Calculated lattice parameter c, band gap and formation energy of crystals of space group Cmmm that contain oxygen

For 6 crystals of space group Cmmm that contain oxygen, the lattice parameter c, band gap and formation energy were calculated with PW91 using VASP and are given below. The column of mean atomic mass is taken from the formulae and does not depend on the calculations.

| crystal | c (Å) | band gap (eV) | mean atomic mass (u) | formation energy (eV/atom) |
|---|---|---|---|---|
| Re2MoO9 | 3.802 | 0.0 | 51.03 | -1.76 |
| W2MoO9 | 3.831 | 0.3 | 50.64 | -2.14 |
| MoTe2O9 | 3.823 | 0.2 | 41.26 | -1.21 |
| ZrSiO4 | 2.984 | 1.4 | 30.55 | -2.92 |
| Cr2MoO9 | 3.707 | 0.0 | 28.66 | -1.55 |
| MoS2O9 | 3.629 | 0.0 | 25.34 | -0.70 |

The lattice parameter c ranges from 2.984 Å for ZrSiO4 to 3.831 Å for W2MoO9. As a rule, crystals whose lattice parameter c is larger also have a higher mean atomic mass. An exception is formed by W2MoO9 and Re2MoO9: W2MoO9 has the larger lattice parameter c (3.831 Å against 3.802 Å), yet its mean atomic mass is lower (50.64 u against 51.03 u).